Calculated maximum gap near the Fermi level and maximum atomic spin moment of point defects in crystals that contain oxygen

The table below lists the maximum gap near the Fermi level and maximum atomic spin moment of 17 point defects in crystals that contain oxygen, all calculated with PW91 in SIESTA 5.4.2. Before these calculations, the structures had been relaxed with PBEsol.

| crystal | crystal structure | defect | max. gap near the Fermi level (eV) | max. spin moment of an atom (μB) |
|---|---|---|---|---|
| ZnSnO3 | R32 | Sn vacancy, cell of 39 atoms | 1.3 | 0.393 |
| TiSi3O8 | Immm | P-doped, cell of 36 atoms | 0.6 | 0.685 |
| Ti3VO8 | Cm | V interstitial, cell of 37 atoms | 1.8 | 2.123 |
| ZnCdSn2O6 | R3 | Zn vacancy, cell of 39 atoms | 1.5 | 0.161 |
| AgMo2BiO8 | I-4 | V-doped, cell of 24 atoms | 2.1 | 0.221 |
| TiO2 | Pbcn | Ti vacancy, cell of 23 atoms | 2.1 | 0.641 |
| LiH2BrO | Cmcm | Se-doped, cell of 40 atoms | 3.6 | 0.693 |
| Zr3Ti2Pb5O15 | Cm | Ga-doped, cell of 25 atoms | 0.7 | 0.581 |
| Ti2CoNiO6 | R3 | Ti vacancy (site 2 of 2), cell of 39 atoms | 0.4 | 2.753 |
| Sr2CrClO4 | Pbcm | Br-doped, cell of 32 atoms | 2.1 | 0.882 |
| LaYTa2O8 | C2 | Mo-doped, cell of 48 atoms | 2.5 | 0.732 |
| Zn2AsHO5 | P-1 | Si-doped, cell of 36 atoms | 2.8 | 0.174 |
| AlFeBi2O6 | R3 | Pb-doped, cell of 40 atoms | 0.6 | 4.006 |
| Ca3P2O8 | R-3m | 25% Si | 5.5 | 0.257 |
| SiO2 | Ima2 | 12.5% N | 4.8 | 0.706 |
| LaYO3 | P3m1 | Y vacancy, cell of 29 atoms | 3.0 | 0.554 |
| LiSiBO4 | I-4 | Si vacancy, cell of 34 atoms | 5.2 | 0.822 |

For the crystals listed, the maximum atomic spin moment and the maximum gap near the Fermi level appear to vary independently of each other. Although P-doped TiSi3O8 and Se-doped LiH2BrO are almost equal in maximum atomic spin moment, at 0.685 μB and 0.693 μB, their maximum gap near the Fermi level differs markedly: 0.6 eV against 3.6 eV. Among the crystals in the table, Pb-doped AlFeBi2O6 has the largest maximum atomic spin moment, at 4.006 μB, and the Zn vacancy in ZnCdSn2O6 the smallest, at 0.161 μB.